# Table of formation energy, volume per atom and density for crystals of two elements

The formation energy, volume per atom and density given here for 6 crystals of two elements are results of PW91 calculations run in SIESTA.

```
crystal	formation energy (eV/atom)	volume per atom (Å³)	density (g/cm³)
FePd3 (Cu3Au type)	-0.130	14.73	10.57
Ti3Au (Cu3Au type)	-0.242	16.90	8.37
Ta2Cu (P4/mmm)	0.701	18.02	13.07
TaNb3 (Pm-3n)	0.072	18.63	10.24
Au5Sb (R32)	0.060	19.01	16.11
NbP (P6_3/mmc)	-0.594	19.61	5.25
```

As a tendency, the density increases with the formation energy. An exception appears when Ta2Cu is compared with Au5Sb. With a formation energy of 0.701 eV/atom against 0.060 eV/atom, Ta2Cu has the higher formation energy, while its density (13.07 g/cm³) is lower than that of Au5Sb (16.11 g/cm³). The values of formation energy span from 0.701 eV/atom for Ta2Cu down to −0.594 eV/atom for NbP.